The following table summarises the effective electron mass, volume per atom and minimum direct gap of 9 crystals that contain titanium, each calculated with r2SCAN as implemented in the unnamed plane-wave code.

```
crystal     structure  electron mass (mₑ)  volume per atom (Å³)  minimum direct gap (eV)
La2Ti2O7        Fd-3m               0.944                 12.88                     3.27
Hf2TiO6          C222               1.462                 22.82                     4.94
Ba3ZrTi2O9       Amm2               0.767                 13.48                     2.70
TiSiO4             P2               1.792                 16.29                     4.08
ZrTiPb2O6         R3m               1.437                 13.52                     3.17
TiZn2PbO6          R3               0.445                 11.22                     2.14
Ba3HfTi2O9       Cmmm               0.725                 13.35                     2.61
ZrTiCo2Sb2      P-4m2               1.829                 17.70                     1.26
Sr3HfTi2O9     P4/mmm               0.679                 12.65                     2.47
```

In most cases, a larger effective electron mass goes together with a larger volume per atom. A comparison of La2Ti2O7 with Ba3ZrTi2O9 runs against this tendency: La2Ti2O7 has a larger effective electron mass (0.944 mₑ against 0.767 mₑ), and yet its volume per atom, 12.88 Å³, is smaller than the 13.48 Å³ of Ba3ZrTi2O9.